## Table of elastic constant C11, maximum zone-centre phonon frequency without LO shift and formation energy for a set of crystals that contain indium

This table brings together the elastic constant C11, maximum zone-centre phonon frequency without LO shift and formation energy of 8 crystals that contain indium. The numbers come from calculations with PET-MAD-S 1.6 in UPET.

| crystal | structure | C11 (GPa) | max. phonon at Γ, no LO shift (cm⁻¹) | formation energy (eV/atom) |
|---|---|---|---|---|
| Al4InBN6 | P3m1 | 184 | 1149.6 | -1.075 |
| AlIn2Bi3 | P3m1 | 69 | 280.2 | -0.050 |
| GaInBiSb | R3m | 70 | 186.5 | -0.110 |
| CsRbInAgF6 | F-43m | 73 | 506.7 | -2.643 |
| Al5In3P8 | P3m1 | 132 | 466.6 | -0.567 |
| InAuS2 | P3m1 | 93 | 308.1 | -0.350 |
| NaInICl | P4/mmm | 24 | 173.1 | -1.207 |
| Al2InAsP4 | P3m1 | 109 | 428.9 | -0.297 |

At the top of the range, the maximum zone-centre phonon frequency without LO shift of Al4InBN6 is highest, at 1149.6 cm⁻¹. At the bottom sits NaInICl, with 173.1 cm⁻¹. Sorting the table by maximum zone-centre phonon frequency without LO shift shows that the elastic constant C11 mostly increases along with it, in the sense that a higher maximum zone-centre phonon frequency without LO shift tends to go with a higher elastic constant C11. Compare CsRbInAgF6 with Al2InAsP4: the maximum zone-centre phonon frequency without LO shift is higher for CsRbInAgF6 (506.7 cm⁻¹ against 428.9 cm⁻¹), while the elastic constant C11 is lower (73 GPa against 109 GPa). The mean maximum zone-centre phonon frequency without LO shift is 581.3 cm⁻¹ among the 4 crystals that contain aluminium and 293.6 cm⁻¹ among the rest.